Crystals of space group I4_1/amd: band gap, density and mean nearest-neighbour distance

The table lists the band gap, density and mean nearest-neighbour distance of 8 crystals of space group I4_1/amd. All values were calculated with PW91 in SIESTA.

| crystal | band gap (eV) | density (g/cm³) | mean nearest-neighbour distance (Å) |
|---|---|---|---|
| Al | 0.0 | 2.29 | 2.7499 |
| Si | 0.0 | 2.98 | 2.5205 |
| BaAg2O2 | 1.7 | 6.60 | 2.2018 |
| YAsO4 | 3.3 | 4.63 | 1.8344 |
| SiO2 | 5.6 | 3.73 | 1.7768 |
| SnSiO4 | 1.5 | 5.20 | 1.7353 |
| ZrSiO4 | 4.5 | 4.53 | 1.7306 |
| HfSiO4 | 5.2 | 6.79 | 1.7268 |

Sort the crystals by band gap. The mean nearest-neighbour distance then mostly falls. So a larger band gap tends to mean a smaller mean nearest-neighbour distance. The trend fails for YAsO4 and SnSiO4. Their band gap values are 3.3 eV and 1.5 eV. Their mean nearest-neighbour distance values are 1.8344 Å and 1.7353 Å. The mean nearest-neighbour distance of YAsO4 is larger, although its band gap is larger. The tendency fails for SiO2 and ZrSiO4 too. For SiO2, the band gap is 5.6 eV. For ZrSiO4, it is 4.5 eV. So SiO2 has the larger band gap. But the mean nearest-neighbour distance of SiO2 is 1.7768 Å, and that of ZrSiO4 is 1.7306 Å. The mean nearest-neighbour distance of SiO2 is therefore larger. Of all the crystals, Al has the largest mean nearest-neighbour distance. It is 2.7499 Å. At the other end stands HfSiO4, with 1.7268 Å.